Below are the calculated volume per atom and density of 12 crystals that contain carbon. All values come from rVV10 calculations in the unnamed plane-wave code.

```
crystal       structure  volume per atom (Å³)  density (g/cm³)
H8C13               P-1                   9.0             1.45
SnH9C3Cl         P2_1/m                  11.4             2.07
CuH12C4N20F2       P4nc                   9.1             2.07
TeH4C9N2           C2/m                  11.0             2.53
CoC2S2N2           C2/m                  15.3             2.72
H2C6S2I2O           P-1                  16.7             3.12
SiC              P6_3mc                  10.6             3.14
Se2C           P4_2/mnm                  29.4             3.20
AgCSN            P2_1/m                  19.1             3.61
SiSnC2            P-6m2                  18.0             3.94
AgCNO                Pm                  14.3             4.34
PtSiSnC            P3m1                  16.7             8.78
```

The density and the volume per atom tend to rise together: a higher density usually comes with a larger volume per atom. PtSiSnC and Se2C run against this tendency. The density is 8.78 g/cm³ for PtSiSnC and 3.20 g/cm³ for Se2C, but the volume per atom of PtSiSnC, 16.7 Å³, is smaller than that of Se2C, 29.4 Å³. The density in g/cm³ is 1.6605 times the ratio of the mean atomic mass, in u, to the volume per atom, in Å³. The 5 crystals that contain hydrogen have a mean volume per atom of 11.4 Å³. For the others, the mean is 17.6 Å³. In this set, H8C13 has the smallest volume per atom, 9.0 Å³, and Se2C the largest, 29.4 Å³. A similar density does not imply a similar volume per atom: SiC and Se2C have 3.14 g/cm³ and 3.20 g/cm³ in the first, but 10.6 Å³ and 29.4 Å³ in the second. Some of these crystals exist only on paper, and calculations of this kind do not show which of them can be made.